# Calculated volume per atom and density for crystals of space group Pmm2 that contain nitrogen

We calculated the volume per atom and density of 7 crystals of space group Pmm2 that contain nitrogen with LDA, using SIESTA. The results are shown in the table below. The mean atomic mass is not a result of the calculations. It follows directly from the chemical formula.

| crystal | volume per atom (Å³) | density (g/cm³) | mean atomic mass (u) |
|---|---|---|---|
| AlBAsN | 11.96 | 4.40 | 31.7 |
| Ti2IBrN2 | 18.22 | 5.02 | 55.1 |
| Al3Ga3Sb5N | 25.00 | 5.05 | 76.1 |
| GaBAsN | 13.24 | 5.31 | 42.4 |
| InBAsN | 15.57 | 5.72 | 53.6 |
| In4SbN3 | 18.69 | 6.92 | 77.9 |
| HfTaW2N4 | 10.32 | 15.75 | 97.9 |

In this table, the mean atomic mass and the volume per atom do not seem to be related in any clear way. A simple series shows a clear trend. In AlBAsN 11.96 Å³, GaBAsN 13.24 Å³, InBAsN 15.57 Å³, one element is replaced by the next one down its group, and each replacement raises the volume per atom.